Data set: effective hole mass and effective electron mass of crystals that contain tellurium

What follows is a table of effective hole mass and effective electron mass for 17 crystals that contain tellurium, computed with GPAW at the PBEsol level. The calculations start from crystal structures that had previously been relaxed with PBE. The mean atomic mass in the table is not a result of the calculations but follows directly from the chemical formula.

| crystal | hole mass (mₑ) | electron mass (mₑ) | mean atomic mass (u) |
|---|---|---|---|
| La3ScCo4Te4 (P-43m) | 1.65 | 0.64 | 101 |
| In2TeS (Cm) | 0.83 | 0.30 | 97 |
| Ru2Sb2TeS (P2_1) | 0.80 | 0.62 | 101 |
| ScSbTeS2 (Imm2) | 0.72 | 0.64 | 72 |
| Ba2TeO (R-3m) | 0.44 | 0.41 | 105 |
| MgTe (wurtzite) | 0.44 | 0.16 | 76 |
| InTlTe2 (I4/mcm) | 0.42 | 0.17 | 144 |
| Mg3CdTe2Se2 (Cmm2) | 0.36 | 0.15 | 75 |
| Zn3PbTe4 (P3m1) | 0.35 | 0.52 | 114 |
| MgZn3Te4 (P3m1) | 0.23 | 0.09 | 91 |
| Zn4TeSe2S (Ama2) | 0.22 | 0.09 | 72 |
| MgZn2CdTe2Se2 (Cmm2) | 0.21 | 0.09 | 85 |
| MgZnCd2Te4 (Aem2) | 0.21 | 0.09 | 103 |
| MgZnCd2Te4 (I-4) | 0.21 | 0.09 | 103 |
| MgZn2HgTe4 (P-4m2) | 0.16 | 0.06 | 108 |
| Zn3CdTe2Se2 (Cmm2) | 0.16 | 0.06 | 90 |
| AlGaAg2Te4 (I-4) | 0.14 | 0.06 | 103 |

As a rule, though not without exceptions, the crystals whose effective hole mass is larger are also those whose effective electron mass is larger. Set against Zn3PbTe4, MgTe breaks the pattern: with 0.44 mₑ its effective hole mass is larger than the 0.35 mₑ of Zn3PbTe4, but with 0.16 mₑ its effective electron mass is smaller than the 0.52 mₑ of Zn3PbTe4.

The effective hole mass ranges from 0.14 mₑ for AlGaAg2Te4 up to 1.65 mₑ for La3ScCo4Te4. Taken together, the 8 crystals in the table that contain zinc reach a mean effective hole mass of 0.22 mₑ, while the others average 0.64 mₑ.